Results for films with (001) faces: minimum direct gap, ionisation energy and mean nearest-neighbour distance

The table lists the minimum direct gap, ionisation energy and mean nearest-neighbour distance of 11 films with (001) faces, which we calculate with PBE in VASP 6.6.1.

```
crystal       crystal structure                     film  minimum direct gap (eV)  ionisation energy (eV)  mean nearest-neighbour distance (Å)
Sc2AlN3(001)                  –  13 Å, Sc at the surface                    0.149                   3.060                               2.0752
Ag2CO3(001)              P2_1/m                   15.0 Å                    0.892                   6.096                               1.5889
PbS(001)              rock salt                   14.7 Å                    0.860                   4.386                               2.8597
SiGeO4(001)                P2/c                    4.7 Å                    3.715                   7.803                               1.6502
SnSe(001)             rock salt                    9.1 Å                    0.391                   4.202                               2.9253
YTaO4(001)               P2_1/c                    7.5 Å                    4.158                   6.093                               1.9644
Ba2HfO4(001)             I4/mmm                   20.3 Å                    2.813                   3.615                               2.2848
Ag2Se(001)           P2_12_12_1                    7.7 Å                    0.576                   5.051                               2.5641
BaAgO2(001)                Cmcm                    4.4 Å                    0.339                   4.272                               2.1894
YNbO4(001)                 P2/c                    8.0 Å                    3.673                   7.183                               1.9462
TiO2(001)                  Pbcn                    9.9 Å                    2.554                   6.994                               1.8351
```

The minimum direct gap is largest for YTaO4(001), at 4.158 eV, and smallest for Sc2AlN3(001), at 0.149 eV. We see ionisation energy and minimum direct gap move together in most rows: a crystal with a higher ionisation energy usually has a larger minimum direct gap. Ag2Se(001) and Ba2HfO4(001) go against this tendency. The ionisation energy of Ag2Se(001) is higher (5.051 eV against 3.615 eV), yet its minimum direct gap is smaller (0.576 eV against 2.813 eV). The mean minimum direct gap comes to 2.592 eV for the 7 crystals that contain oxygen and to 0.494 eV for the others. With almost equal ionisation energy, 6.096 eV for Ag2CO3(001) and 6.093 eV for YTaO4(001), the two crystals still differ clearly in minimum direct gap (0.892 eV and 4.158 eV).